Here we have 12 crystals of four elements, and the table gives their shear modulus, volume per atom and density as we calculate them with PBE+D3 in CP2K 2026.2.

```
crystal,shear modulus (GPa),volume per atom (Å³),density (g/cm³)
LiIn2AgSe4 (I-4),13.28,26.874,5.100
NaLaPI (P4/mmm),27.40,29.430,4.511
Na2CuAgI4 (P-42m),3.05,36.610,4.111
AlBAsN (P-6m2),42.88,15.776,3.334
Bi4PIO4 (C2/m),32.06,20.563,8.542
Cs2CaZnBr6 (Fm-3m),13.85,34.039,4.150
Li4PbSe2I2 (P4/mmm),11.31,27.385,4.357
KCuAgI3 (Pmm2),5.22,34.265,4.775
CsRb3Br2Cl2 (I4/mmm),6.19,43.157,2.982
Cs3RbBr2Cl2 (I4/mmm),5.44,47.082,3.152
CaLi4Se2I2 (P4/mmm),11.90,26.044,3.398
Al4SbAsP2 (Pmm2),41.18,23.280,3.268
```

If we compare any two crystals, the one with the larger volume per atom most often has the lower shear modulus. Take NaLaPI and CaLi4Se2I2. The volume per atom of NaLaPI is larger, 29.430 Å³ against 26.044 Å³, but its shear modulus, 27.40 GPa, is higher than that of CaLi4Se2I2, 11.90 GPa. The shear modulus runs from 3.05 GPa for Na2CuAgI4 up to 42.88 GPa for AlBAsN. Among these crystals, 3 contain phosphorus. Their shear modulus averages 33.55 GPa, compared with 12.57 GPa for the others.